The table below lists the net spin moment per atom and density of states near the Fermi level of 10 crystals that contain cobalt, which we calculate with PBEsol in GPAW. We use crystal structures that were relaxed beforehand with PBE.

\begin{tabular}{lrrr}
\hline
crystal & structure & net moment per atom (μB) & DOS within 0.2 eV of the Fermi level (states/eV per atom) \\
\hline
CoAgRu2 & Pmmm & 0.253 & 1.41 \\
Fe3Co2Pt & P4/mmm & 2.024 & 0.72 \\
CoNiCu & P3m1 & 0.734 & 1.11 \\
Co2Cu & P4/mmm & 1.198 & 1.45 \\
FeCoSiGe & P4mm & 0.104 & 0.58 \\
CoCu2Ag & P4/mmm & 0.418 & 0.82 \\
Mn2FeCo & P4mm & 1.687 & 1.00 \\
Co2Pd & CdI2 type & 1.263 & 0.89 \\
Co3PtSi4 & P4mm & 0.135 & 0.82 \\
CoNiRu2 & Pmmm & 0.339 & 1.31 \\
\hline
\end{tabular}

The table shows no clear relation between the density of states near the Fermi level and the net spin moment per atom. The density of states near the Fermi level ranges from 0.58 states/eV per atom for FeCoSiGe to 1.45 states/eV per atom for Co2Cu. The 3 crystals that contain iron have a mean density of states near the Fermi level of 0.77 states/eV per atom, the others a mean of 1.12 states/eV per atom.